Using VASP and PBEsol+D3(BJ), the minimum direct gaps were calculated for 6 crystals of space group Imm2. The results are tabulated below. Structural relaxation was carried out beforehand with PBE, and the resulting structures were used without further change. The mean atomic mass requires no calculation beyond the chemical formula of each crystal.

```
crystal      mean atomic mass (u)  minimum direct gap (eV)
SiGeC14                        17                    1.431
Zn7Te2Se2S3                    69                    0.775
Al2Ga3As5                      64                    0.655
Ga2SeS2                        57                    0.538
Cd7Te2Se2S3                    93                    0.228
AlGaInAs3                      73                    0.206
```

The minimum direct gap is largest for SiGeC14 and smallest for AlGaInAs3, with values of 1.431 eV and 0.206 eV respectively. Taken as a whole, the entries with a larger minimum direct gap show a lower mean atomic mass in most cases. A case that does not fit is the comparison of Zn7Te2Se2S3 (minimum direct gap 0.775 eV, mean atomic mass 69 u) with Ga2SeS2 (minimum direct gap 0.538 eV, mean atomic mass 57 u), where the larger minimum direct gap is accompanied by a higher mean atomic mass.